Listed here are 10 crystals that contain sulfur together with their effective hole mass and effective electron mass. All values were obtained from EV93 calculations carried out in VASP 6.6.1. Structural relaxation preceded the calculations and was carried out with r2SCAN.

```
crystal	hole mass (mₑ)	electron mass (mₑ)
CdHg2SeS2 (Cmc2_1)	0.2	0.06
MgSnPbS3 (P3m1)	0.3	0.35
Zn2CdHgS4 (R3m)	0.5	0.17
AlGaAu2S4 (I-4)	0.6	0.17
MgCdSnS3 (P3m1)	0.6	0.30
LiGaS2 (I-42d)	0.7	0.50
Mg2CdSeS2 (Cmc2_1)	0.8	0.28
Sr2Au2SeSF2 (P4mm)	0.8	0.36
LiAlS2 (I-42d)	0.9	0.47
In2TeS4 (I4/m)	2.6	0.37
```

Values of the effective electron mass extend from 0.50 mₑ in the case of LiGaS2 to 0.06 mₑ in the case of CdHg2SeS2. As a rule, though with some exceptions, the effective electron mass is larger for crystals whose effective hole mass is larger. Compared with MgSnPbS3, AlGaAu2S4 has a larger effective hole mass (0.6 mₑ versus 0.3 mₑ) but a smaller effective electron mass (0.17 mₑ versus 0.35 mₑ), contrary to the general pattern. Averaged over the 4 crystals that contain cadmium, the effective electron mass is 0.20 mₑ. The remaining crystals give a mean of 0.37 mₑ.

Whether every one of these crystals can actually be made is not settled by such calculations. Some are known only on paper.